The Fermi velocities of crystals of two elements

Here the calculated Fermi velocities are shown for 16 crystals of two elements. The values come from optB88-vdW calculations carried out in VASP 6.6.1. The calculations start from structures that were relaxed earlier with r2SCAN. The mean atomic mass in the table is not a result of the calculations. It follows directly from the chemical formula.

| crystal | structure | mean Fermi velocity (×10⁵ m/s) | mean atomic mass (u) |
|---|---|---|---|
| Ti2Mo | I4/mmm | 2.522 | 64 |
| Fe3Pt | Cu3Au type | 2.953 | 91 |
| LaSi | Cmcm | 3.062 | 83 |
| Hf2Mo | I4/mmm | 3.195 | 151 |
| CrTe | NiAs type | 3.692 | 90 |
| TiW | R-3m | 3.775 | 116 |
| V2Mo | I4/mmm | 4.037 | 66 |
| NbW | R-3m | 4.872 | 138 |
| TaW | R-3m | 4.943 | 182 |
| LuSi | Cmcm | 4.965 | 102 |
| Nb2Mo | I4/mmm | 5.432 | 94 |
| TaW | Cmme | 5.841 | 182 |
| InCu | Imma | 10.453 | 89 |
| SiGe | NiAs type | 11.151 | 50 |
| InCu | CsCl type | 11.182 | 89 |
| InCu | R-3m | 12.096 | 89 |

At 12.096 ×10⁵ m/s, the Fermi velocity of InCu (R-3m) is the highest in this set, while Ti2Mo has the lowest Fermi velocity, 2.522 ×10⁵ m/s. Knowing the mean atomic mass of a crystal in this set says little about its Fermi velocity. If only the 3 crystals that contain indium are considered, the mean Fermi velocity is 11.244 ×10⁵ m/s. The remaining crystals give a mean of 4.649 ×10⁵ m/s.